Calculated substitution energy and change in volume per atom for point defects in crystals that contain silicon

This table covers 15 point defects in crystals that contain silicon. Their substitution energy and change in volume per atom come from SevenNet-l3i5 calculations run in SevenNet.

| crystal | crystal structure | defect | substitution energy (eV) | change in volume (%) |
|---|---|---|---|---|
| W3MoSi8 | P2/m | Mn-doped, cell of 24 atoms | 0.068 | −1.2 |
| HfTiSi4 | C2/m | Nb-doped, cell of 36 atoms | 0.129 | −0.7 |
| Si3C | R3m | P-doped, cell of 28 atoms | −0.298 | −0.1 |
| Ti3PtSi4 | Pm | Ta-doped, cell of 32 atoms | 0.531 | 0.1 |
| PdPt3Si2Ge2 | Pm | Ga-doped, cell of 32 atoms | −0.039 | 0.4 |
| SiN2 | Pa-3 | Co-doped, cell of 48 atoms | 3.296 | 0.4 |
| TiSiC2 | P3m1 | Ta-doped, cell of 48 atoms | 0.345 | 0.5 |
| Si | I4_1/amd | Ga-doped, cell of 32 atoms | 0.101 | 0.7 |
| ZrSiC2 | R3m | B-doped, +3.6% biaxial strain in the (0001) plane, cell of 28 atoms | 1.385 | 0.8 |
| SiGe3 | P3m1 | Al-doped, cell of 32 atoms | 0.059 | 0.9 |
| Si5SnC6 | P3m1 | B-doped, cell of 36 atoms | 1.382 | 1.1 |
| Ti3WSi8 | Amm2 | Sn-doped, cell of 48 atoms | 1.152 | 1.2 |
| MnCo2Si | Heusler | Sn-doped, cell of 32 atoms | 1.478 | 2.6 |
| MgSiN2 | R-3m | Au-doped, cell of 28 atoms | 5.929 | 3.8 |
| Ca3SiO5 | R3m | As-doped, cell of 27 atoms | 6.860 | 7.1 |

In most pairs, the crystal with the higher substitution energy also has the larger change in volume per atom. The tendency fails for Ta-doped Ti3PtSi4 and Al-doped SiGe3. Although Ta-doped Ti3PtSi4 has the higher substitution energy, 0.531 eV against 0.059 eV, its change in volume per atom of 0.1 % is smaller than the 0.9 % of Al-doped SiGe3. Likewise, the substitution energy of Co-doped SiN2 is higher than that of Sn-doped Ti3WSi8, 3.296 eV against 1.152 eV, yet the change in volume per atom of Co-doped SiN2 is smaller, 0.4 % against 1.2 %. Of all entries, As-doped Ca3SiO5 reaches the largest change in volume per atom (7.1 %) and Mn-doped W3MoSi8 the smallest (−1.2 %). Only neutral defects are considered. Atoms are exchanged with the pure elements in the energies given.